What follows are the calculated minimum direct gap, electron affinity and ionisation energy of 11 films with (11-20) faces. The method was PW91, and the program was GPAW. Before these calculations, the structures had already been relaxed with r2SCAN.

\begin{tabular}{lrrrrr}
\hline
crystal & crystal structure & film & minimum direct gap (eV) & electron affinity (eV) & ionisation energy (eV) \\
\hline
Mg2SeS(11-20) & – & 8 Å, S at the surface & 3.04 & 3.4 & 6.5 \\
MgSe(11-20) & – & 8 Å, Se at the surface & 2.87 & 3.5 & 6.4 \\
Mg2TeSe(11-20) & – & 8 Å, Te at the surface & 2.71 & 3.5 & 6.1 \\
Zn2BeSeS2(11-20) & P3m1 & 5.6 Å & 2.40 & 3.8 & 6.0 \\
MgO(11-20) & wurtzite & 16.5 Å & 3.27 & 2.4 & 5.7 \\
B3SbAs2(11-20) & P3m1 & 3.5 Å & 1.44 & 4.1 & 5.2 \\
ZnSiN2(11-20) & P3m1 & 7.6 Å & 1.07 & 4.1 & 5.2 \\
AlInSbP(11-20) & R3m & 10.8 Å & 0.86 & 4.1 & 4.9 \\
InSb(11-20) & wurtzite & 7.0 Å & 1.15 & 4.0 & 4.8 \\
GeSn2Te2Se(11-20) & P3m1 & 8.5 Å & 0.93 & 4.0 & 4.8 \\
HfSiC2(11-20) & P3m1 & 5.0 Å & 0.58 & 3.2 & 3.7 \\
\hline
\end{tabular}

The minimum direct gap and the ionisation energy mostly move together. A larger minimum direct gap usually comes with a higher ionisation energy. MgO(11-20) and MgSe(11-20) go against this tendency. MgO(11-20) has the larger minimum direct gap, 3.27 eV against 2.87 eV. Yet its ionisation energy is lower, 5.7 eV against 6.4 eV.